Data set of crystals that contain scandium: band gaps

The table below gives band gaps for 10 crystals that contain scandium, calculated with r2SCAN using Quantum ESPRESSO 7.5. Unlike the other columns, the mean atomic mass does not come from the calculations but from the formula of each crystal.

```
crystal             band gap (eV)  mean atomic mass (u)
YSc2N3 (P4/mmm)               0.4                  36.8
KScHf2O6 (Amm2)               3.9                  53.7
YSc4N5 (I4/m)                 0.4                  33.9
ScAlN2 (P4/nmm)               0.7                  25.0
La2ScAlO6 (C2/m)              4.5                  44.6
Na3ScF6 (P2_1/c)              8.0                  22.8
La2ScAlO6 (P4/mmm)            3.3                  44.6
ScSi (Cmcm)                   0.0                  36.5
KScTi2O6 (Amm2)               2.9                  27.6
YSc2P3 (P4/mmm)               0.0                  45.3
```

Compare La2ScAlO6 (C2/m) and YSc2P3. Their mean atomic masses, 44.6 u and 45.3 u, are close, while their band gaps are not: 4.5 eV for La2ScAlO6 (C2/m), 0.0 eV for YSc2P3. Knowing the mean atomic mass of a crystal in this table tells you little about its band gap.